Formation energy, effective electron mass and minimum direct gap of crystals of space group P3m1

The table lists formation energy, effective electron mass and minimum direct gap for 16 crystals of space group P3m1. All values were calculated with PBEsol in VASP.

```
crystal       formation energy (eV/atom)  electron mass (mₑ)  minimum direct gap (eV)
Al5Ga5C6N2                         -0.07               0.368                    1.005
NaSbTeSe                           -0.32               0.104                    0.326
Zn5PbTe6                           -0.33               0.602                    1.116
Be2Cd4Te3Se3                       -0.39               0.084                    0.297
Zn3Pb3SeS5                         -0.50               1.104                    1.244
Zn2Cd2TeSe3                        -0.53               0.066                    0.455
Sc3In4BN8                          -0.58               0.186                    0.453
LuCuPI                             -0.63               0.438                    1.555
BaZn2AsP                           -0.65               0.124                    0.472
NaAgBrCl                           -0.99               0.336                    1.899
Mg4CdS5                            -1.26               0.291                    2.116
CaZn5O6                            -1.68               0.195                    0.812
MgGeO2                             -1.68               0.835                    1.185
HfSi2SnO8                          -2.45               1.091                    3.047
LaAl3O6                            -2.73               1.509                    2.538
La5ScO9                            -3.47               1.657                    3.252
```

As a rule, the entries with a larger effective electron mass are also those with a larger minimum direct gap. Zn5PbTe6 and Mg4CdS5 go against this: Zn5PbTe6 has the larger effective electron mass of the two (0.602 mₑ against 0.291 mₑ), yet its minimum direct gap is smaller, 1.116 eV against 2.116 eV.

Close in effective electron mass, at 1.104 mₑ and 1.091 mₑ, the crystals Zn3Pb3SeS5 and HfSi2SnO8 are far apart in minimum direct gap, at 1.244 eV and 3.047 eV. Averaged over the 5 crystals that contain oxygen, the effective electron mass is 1.057 mₑ. The remaining crystals average 0.337 mₑ.